The following 7 films that contain oxygen were calculated with PBE in VASP. The table gives their mean nearest-neighbour distance, work function, net spin moment per atom and surface energy.

| crystal | crystal structure | film | mean nearest-neighbour distance (Å) | work function (eV) | net moment per atom (μB) | surface energy (J/m²) |
|---|---|---|---|---|---|---|
| TiVO4(100) | Cmmm | 9.8 Å | 1.87 | 6.0 | 0.167 | 0.5 |
| VO2(010) | Pnma | 3.9 Å | 1.79 | 5.0 | 0.333 | 0.3 |
| VWO4(100) | Cmmm | 10.0 Å | 1.91 | 4.6 | 0.284 | 1.1 |
| LiFeO2(001) | I4_1/amd | 8.4 Å | 2.01 | 4.4 | 0.956 | 0.5 |
| MgNiO2(11-20) | R-3m | 9.0 Å | 2.04 | 4.1 | 0.463 | 1.9 |
| TiTaO4(010) | Cmmm | 6.8 Å | 1.96 | 4.0 | 0.164 | 0.4 |
| MnO(001) | rock salt | 13.3 Å | 2.22 | 3.1 | 2.429 | 0.5 |

There is an inverse tendency: where the work function is larger, the mean nearest-neighbour distance is usually smaller. One exception is TiVO4(100) compared with VO2(010). Its work function of 6.0 eV exceeds the 5.0 eV of VO2(010), while its mean nearest-neighbour distance of 1.87 Å is larger than the 1.79 Å of VO2(010). TiVO4(100) shows the largest work function in the table (6.0 eV). The smallest work function belongs to MnO(001) (3.1 eV). Splitting the table, the 3 crystals that contain vanadium give a mean work function of 5.2 eV and the others a mean of 3.9 eV.